**Results for crystals of space group P-4m2: volume per atom, elastic constant C44, elastic constant C13 and elastic constant C33**

Using SIESTA 5.4.2 at the LDA level, we obtain the volume per atom, elastic constant C44, elastic constant C13 and elastic constant C33 of 10 crystals of space group P-4m2, listed in the table.

```
crystal  volume per atom (Å³)  C44 (GPa)  C13 (GPa)  C33 (GPa)
Ge3Pb                    26.8      37.20      41.11      82.59
Al2BiAs                  26.8      39.24      43.17      85.40
Ga2AsP                   21.2      62.32      55.97     126.19
AlBAs2                   17.9      75.22      63.21     191.63
Ge3C                     16.8      84.78      63.26     188.28
AlBP2                    15.6      90.72      75.55     241.51
GaBP2                    15.3     104.36      76.02     235.67
SnPbC2                   17.1      97.95      78.30     171.02
Pt2NCl                   14.7       2.24     143.24     279.51
AlBN2                     7.9     231.50     177.38     535.84
```

Crystals with a larger volume per atom mostly have a lower elastic constant C33. A comparison of AlBAs2 and Ge3C runs against this tendency. AlBAs2 has the larger volume per atom of the two (17.9 Å³ against 16.8 Å³), while its elastic constant C33 (191.63 GPa) is higher than that of Ge3C (188.28 GPa). The mean volume per atom is 14.2 Å³ among the 4 crystals that contain boron and 20.6 Å³ among the others.